The following table gives calculated surface energy and band gap for 9 films that contain zinc. The calculations used PBEsol as implemented in GPAW 26.7.0.

| crystal | crystal structure | film | surface energy (J/m²) | band gap (eV) |
|---|---|---|---|---|
| ZnTe(10-10) | P6_3mc | 8.7 Å | 0.6 | 0.5 |
| Hf2ZnRe(110) | Heusler | 4.6 Å | 2.1 | 0.0 |
| CdZnS2(11-20) | P3m1 | 3.9 Å | 0.3 | 2.7 |
| ZnNiSb(110) | half-Heusler | 8.3 Å | 1.1 | 0.0 |
| Zn2Cu5(001) | C2/m | 17.5 Å | 1.8 | 0.0 |
| ZnSnBi2(11-20) | R3m | 9.2 Å | 0.4 | 0.0 |
| Mg2ZnPd(110) | P4/mmm | 9.1 Å | 1.1 | 0.0 |
| ZrHfZn(110) | I4mm | 11.4 Å | 1.9 | 0.0 |
| ZnCd2Te3(11-20) | P3m1 | 6.7 Å | 0.3 | 1.6 |

As the band gap increases, the surface energy tends to decrease. ZnTe(10-10) has a larger band gap than ZnSnBi2(11-20) (0.5 eV against 0.0 eV), yet its surface energy is higher, at 0.6 J/m² against 0.4 J/m².